## Distance to the site's neighbours and change in volume per atom of point defects in crystals that contain tantalum

For each of 11 point defects in crystals that contain tantalum, the table shows the distance to the site's neighbours and change in volume per atom. These are calculated values (PBE, SIESTA 5.4.2).

```
crystal,crystal structure,defect,mean distance to neighbours (Å),change in volume (%)
TaSiC2,P6_3mc,25% Sb,2.45,11.09
Ta2O5,Cmmm,25% W,1.97,-0.87
TaNb4N5,Amm2,12.5% Zr,2.28,1.22
Ta3Al5,Pmmm,"8.33% Zr, +1.2% biaxial strain in the (010) plane",2.91,0.61
TaN,WC type,"25% Hf, −2.4% biaxial strain in the (0001) plane",2.23,0.52
Ti3TaSi4,Pmmm,16.7% Hf,2.89,2.65
LiScTaS4,P2/m,12.5% Cl,2.95,9.20
TaNb,P4/nmm,25% Hf,3.00,2.68
TaNbO5,Pm,"W-doped, cell of 28 atoms",1.96,-0.53
K2TaNbO6,P4/mmm,8.33% Cl,2.41,6.50
TaNb2N3,R32,"C-doped, −1% biaxial strain in the (0001) plane, cell of 24 atoms",2.21,-0.06
```

Of all entries, TaSiC2 with 25% Sb has the largest change in volume per atom (11.09 %) and Ta2O5 with 25% W the smallest change in volume per atom (-0.87 %). Ordering the crystals by rising distance to the site's neighbours puts them roughly in order of rising change in volume per atom too. Ta3Al5 with 8.33% Zr and K2TaNbO6 with 8.33% Cl go against this. Ta3Al5 with 8.33% Zr has the larger distance to the site's neighbours (2.91 Å against 2.41 Å), yet its change in volume per atom is smaller (0.61 % against 6.50 %). Ta3Al5 with 8.33% Zr and LiScTaS4 with 12.5% Cl have nearly the same distance to the site's neighbours (2.91 Å and 2.95 Å) but clearly different change in volume per atom (0.61 % and 9.20 %).